For 10 crystals that contain potassium, the minimum direct gap and density have been calculated with LAK, using VASP. The results are collected in the table below.

\begin{tabular}{lrr}
\hline
crystal & minimum direct gap (eV) & density (g/cm³) \\
\hline
KYHf2O6 (Amm2) & 5.2 & 7.0 \\
KLaHf2O6 (I-42m) & 4.7 & 7.6 \\
KScZr2O6 (Pmm2) & 4.4 & 4.1 \\
KScHf2O6 (Amm2) & 4.2 & 6.4 \\
KTaO3 (Fd-3m) & 3.9 & 5.9 \\
KSbO3 (R-3) & 3.9 & 4.5 \\
KSrGeO3F (P-6m2) & 3.0 & 3.3 \\
KSrZrNbO6 (F-43m) & 2.9 & 4.9 \\
KScSn2O6 (Pmm2) & 2.5 & 5.0 \\
K2PdCl4 (P4/mmm) & 1.7 & 2.7 \\
\hline
\end{tabular}

The minimum direct gap ranges from 1.7 eV for K2PdCl4 to 5.2 eV for KYHf2O6. The table shows a tendency for density and minimum direct gap to increase together, though not without exceptions. KScSn2O6 and KScZr2O6 form an exception: the higher density belongs to KScSn2O6 (5.0 g/cm³, compared with 4.1 g/cm³), whereas its minimum direct gap (2.5 eV) is smaller than that of KScZr2O6 (4.4 eV). For the 3 entries that contain hafnium, the mean minimum direct gap amounts to 4.7 eV, as against 3.2 eV for the remainder.